This file covers 12 films with (001) faces that contain nitrogen. Their mean nearest-neighbour distance and surface energy are results of calculations with MACE-MPA-0 in MACE, not measured values.

| crystal | crystal structure | film | mean nearest-neighbour distance (Å) | surface energy (J/m²) |
|---|---|---|---|---|
| LiMgN(001) | Pnma | 10.0 Å | 2.035 | 1.63 |
| ZrN(001) | rock salt | 4.6 Å | 2.200 | 1.34 |
| NbNO(001) | P2_1/c | 5.1 Å | 1.909 | 1.07 |
| HfN(001) | rock salt | 9.0 Å | 2.198 | 1.36 |
| Ti2N(001) | rutile | 4.5 Å | 1.961 | 2.58 |
| Hf2TiN3(001) | Immm | 4.7 Å | 2.149 | 2.73 |
| ZrTi2N3(001) | Immm | 18.6 Å | 2.129 | 2.69 |
| Sc2GaN3(001) | I4/mmm | 13.2 Å | 2.077 | 1.08 |
| ZrTi4N5(001) | Immm | 15.2 Å | 2.084 | 2.40 |
| Zr2TiN3(001) | Immm | 9.4 Å | 2.162 | 2.29 |
| Sc2InN3(001) | Immm | 9.6 Å | 2.151 | 2.54 |
| TiNbN2(001) | I4_1/amd | 8.6 Å | 2.091 | 1.03 |

Values of the surface energy lie between 1.03 J/m², for TiNbN2(001), and 2.73 J/m², for Hf2TiN3(001). The values of the mean nearest-neighbour distance and of the surface energy appear unrelated across these crystals.